Listed below are 7 crystals of space group Fmmm together with their volume per atom and density. These values were obtained from r2SCAN calculations in VASP. The mean atomic mass is not a calculated result. It follows directly from the chemical formula.

```
crystal  volume per atom (Å³)  density (g/cm³)  mean atomic mass (u)
Sr                      56.89             2.56                  87.6
Y                       33.84             4.36                  88.9
Te                      33.66             6.29                 127.6
Sb                      26.91             7.51                 121.8
Ta                      18.89            15.91                 180.9
Re                      15.77            19.60                 186.2
Cu                      12.10             8.72                  63.5
```

As a rule, though not without exceptions, the crystals with the larger volume per atom are those with the lower density. This does not hold for Ta and Cu. The volume per atom is 18.89 Å³ for Ta and 12.10 Å³ for Cu, whereas the density is 15.91 g/cm³ for Ta and 8.72 g/cm³ for Cu, so that the density of Ta is higher. Although Ta has the larger volume per atom, its density is higher than that of Cu. This follows from its heavier atoms: the mean atomic mass is 180.9 u for Ta and 63.5 u for Cu. Of the crystals in the table, Sr has the largest volume per atom, at 56.89 Å³, and Cu has the smallest, at 12.10 Å³.